GPAW 26.7.0 calculations at the PBE level gave the defect formation energy and density of states near the Fermi level of the 11 antimony vacancies listed here.

```json
[
  {"crystal": "BaPtSb", "crystal structure": "P-6m2", "defect": "Sb vacancy, cell of 23 atoms", "defect formation energy (eV)": 2.63, "DOS within 0.4 eV of the Fermi level (states/eV per atom)": 0.5},
  {"crystal": "Hf2CuSb3", "crystal structure": "P-4m2", "defect": "Sb vacancy (5-fold site), cell of 23 atoms", "defect formation energy (eV)": 2.63, "DOS within 0.4 eV of the Fermi level (states/eV per atom)": 0.6},
  {"crystal": "Ga2SbAs", "crystal structure": "R3m", "defect": "Sb vacancy, cell of 27 atoms", "defect formation energy (eV)": 2.22, "DOS within 0.4 eV of the Fermi level (states/eV per atom)": 0.1},
  {"crystal": "CaZn2Sb2", "crystal structure": "P-3m1", "defect": "Sb vacancy, cell of 29 atoms", "defect formation energy (eV)": 2.05, "DOS within 0.4 eV of the Fermi level (states/eV per atom)": 0.1},
  {"crystal": "In3Sb2P", "crystal structure": "P3m1", "defect": "Sb vacancy (site 1 of 2), cell of 23 atoms", "defect formation energy (eV)": 2.02, "DOS within 0.4 eV of the Fermi level (states/eV per atom)": 0.2},
  {"crystal": "GaIn2SbAs2", "crystal structure": "P3m1", "defect": "Sb vacancy, cell of 23 atoms", "defect formation energy (eV)": 1.46, "DOS within 0.4 eV of the Fermi level (states/eV per atom)": 0.2},
  {"crystal": "BiSb3Te6", "crystal structure": "Cm", "defect": "Sb vacancy (site 2 of 3), cell of 29 atoms", "defect formation energy (eV)": 1.26, "DOS within 0.4 eV of the Fermi level (states/eV per atom)": 0.2},
  {"crystal": "La4Sb3", "crystal structure": "I-43d", "defect": "Sb vacancy, cell of 27 atoms", "defect formation energy (eV)": 1.03, "DOS within 0.4 eV of the Fermi level (states/eV per atom)": 1.1},
  {"crystal": "SbAs4", "crystal structure": "C2/m", "defect": "Sb vacancy, cell of 29 atoms", "defect formation energy (eV)": 0.93, "DOS within 0.4 eV of the Fermi level (states/eV per atom)": 0.2},
  {"crystal": "InAu2BiSb2", "crystal structure": "R3m", "defect": "Sb vacancy (10-fold site), cell of 23 atoms", "defect formation energy (eV)": 0.27, "DOS within 0.4 eV of the Fermi level (states/eV per atom)": 0.4},
  {"crystal": "InAu2SnSb2", "crystal structure": "R3m", "defect": "Sb vacancy (10-fold site), cell of 23 atoms", "defect formation energy (eV)": 0.16, "DOS within 0.4 eV of the Fermi level (states/eV per atom)": 0.4}
]
```

Averaged over the 4 crystals that contain indium, the defect formation energy is 0.98 eV. The remaining crystals average 1.82 eV. The density of states near the Fermi level does not follow the defect formation energy in any clear way here.